## Calculated densities of states near the Fermi level: crystals of space group P4/nmm

The following 6 crystals of space group P4/nmm are listed with their densities of states near the Fermi level, as calculated in CP2K 2026.2 with rev-vdW-DF2. Geometry relaxation was done separately, with r2SCAN. Mean atomic mass is fixed by the formula and is not a calculated quantity.

| crystal | DOS within 0.2 eV of the Fermi level (states/eV per atom) | mean atomic mass (u) |
|---|---|---|
| LiZr | 0.8 | 49.1 |
| TiCu | 0.6 | 55.7 |
| BaMgSi | 0.1 | 63.2 |
| ZrAg | 0.6 | 99.5 |
| LaPd2Sb2 | 0.4 | 119.1 |
| ZrTl | 1.2 | 147.8 |

Mean atomic mass and density of states near the Fermi level show no clear relation in this table.